Calculated band gaps of crystals with the wurtzite structure

For 7 crystals with the wurtzite structure, we calculated band gaps with HSE06 in PySCF. The results are in the table. The structures were relaxed beforehand with PBEsol. The mean atomic mass was not computed. It is taken from each formula.

```
crystal  band gap (eV)  mean atomic mass (u)
SiC              3.298                  20.0
GaSb             0.631                  95.7
CdSe             1.318                  95.7
CuI              2.096                  95.2
AuI              0.266                 161.9
AgI              1.964                 117.4
GaN              3.038                  41.9
```

The largest band gap is found for SiC (3.298 eV), the smallest band gap for AuI (0.266 eV). Where the mean atomic mass is higher, the band gap is usually smaller. The trend fails for AgI and GaSb. AgI has the higher mean atomic mass of the two, 117.4 u against 95.7 u. Still, its band gap is larger, at 1.964 eV against 0.631 eV.